## Crystals with the hcp structure and their calculated lattice parameter a and density

The following table reports calculated values of the lattice parameter a and density for 11 crystals with the hcp structure, obtained at the PET-OMAD-S level in UPET.

| crystal | a (Å) | density (g/cm³) |
|---|---|---|
| Tl | 3.4315 | 11.9 |
| Fe | 2.4285 | 9.4 |
| Rb | 4.9731 | 1.6 |
| Pb | 3.4745 | 11.5 |
| Bi | 3.4897 | 11.6 |
| K | 4.6472 | 0.9 |
| Mn | 2.4583 | 8.8 |
| Ir | 2.7092 | 22.7 |
| Os | 2.7279 | 22.8 |
| Cu | 2.5175 | 9.3 |
| Cr | 2.4551 | 7.5 |

Knowing the density of a crystal in this set says little about its lattice parameter a, since the two vary without any evident pattern. The lattice parameter a spans the range from 2.4285 Å for Fe to 4.9731 Å for Rb.